**Calculated work function and density of states near the Fermi level for films with (100) faces that contain aluminium**

Below are 6 films with (100) faces that contain aluminium. We calculated their work function and density of states near the Fermi level with r2SCAN+rVV10, using VASP. Structure relaxation was a separate step. It used another method, PBE.

| crystal | crystal structure | film | work function (eV) | DOS within 0.2 eV of the Fermi level (states/eV per atom) |
|---|---|---|---|---|
| Al5Bi2Sb3(100) | – | 14 Å, Bi at the surface | 4.11 | 0.40 |
| Zr2Al3Ir3(100) | – | 8 Å, Ir at the surface | 4.21 | 0.65 |
| ZrAl3(100) | – | 8 Å, Al at the surface | 4.31 | 0.62 |
| HfAl3(100) | I4/mmm | 10.0 Å | 4.39 | 0.37 |
| Al4RuMo(100) | Cmmm | 9.1 Å | 4.46 | 0.82 |
| TiAl4(100) | C2/m | 10.8 Å | 4.56 | 0.48 |

Density of states near the Fermi level and work function seem unrelated in this set of crystals. Neither follows the other in a clear way. Al4RuMo(100) has the highest density of states near the Fermi level in the table, with 0.82 states/eV per atom. HfAl3(100) has the lowest density of states near the Fermi level, with 0.37 states/eV per atom.